The table lists the mean nearest-neighbour distance, formation energy, density and density of states near the Fermi level of 16 crystals that contain ruthenium, calculated with PBE in VASP.

\begin{tabular}{lrrrr}
\hline
crystal & mean nearest-neighbour distance (Å) & formation energy (eV/atom) & density (g/cm³) & DOS within 0.2 eV of the Fermi level (states/eV per atom) \\
\hline
SrCaHfRuO6 (F-43m) & 2.157 & -2.552 & 6.419 & 0.3 \\
LaRu2SbO6 (R3) & 2.107 & -1.526 & 7.471 & 0.7 \\
LaYRu4As4 (C2/m) & 2.593 & -0.722 & 8.425 & 0.4 \\
Be2PtRu (P4/mmm) & 2.420 & -0.476 & 11.750 & 0.6 \\
NiRu2Si6 (Immm) & 2.351 & -0.357 & 5.509 & 0.4 \\
NiRuSi4 (R-3m) & 2.375 & -0.328 & 5.264 & 0.3 \\
TaCo2Ru (P4/mmm) & 2.635 & -0.210 & 12.787 & 1.1 \\
TaAl2Ru (I4/mmm) & 2.771 & -0.196 & 9.016 & 0.9 \\
Ru6WMo (P-6m2) & 2.697 & -0.060 & 12.886 & 1.0 \\
NiIrRu2Ge2 (P-4m2) & 2.450 & -0.029 & 11.622 & 1.3 \\
RuW (P4/mmm) & 2.757 & 0.059 & 15.769 & 1.0 \\
CoRu (C2/m) & 2.536 & 0.124 & 10.853 & 1.3 \\
AgPt2Ru (P3m1) & 2.725 & 0.170 & 15.892 & 1.2 \\
CoNiPdRu (Pmmm) & 2.586 & 0.201 & 10.400 & 1.3 \\
RuMoN2 (P-6m2) & 2.145 & 0.207 & 9.114 & 0.8 \\
Ag2AuRu (Pmm2) & 2.733 & 0.343 & 12.740 & 0.7 \\
\hline
\end{tabular}

With 2.771 Å, TaAl2Ru has the largest mean nearest-neighbour distance of all, while the mean nearest-neighbour distance of LaRu2SbO6, 2.107 Å, is the smallest in the table. In most cases, where the mean nearest-neighbour distance is larger, the density is higher too. TaAl2Ru and Be2PtRu depart from this pattern. The mean nearest-neighbour distance is larger for TaAl2Ru (2.771 Å) than for Be2PtRu (2.420 Å), yet the density of TaAl2Ru, at 9.016 g/cm³, is lower than the 11.750 g/cm³ found for Be2PtRu.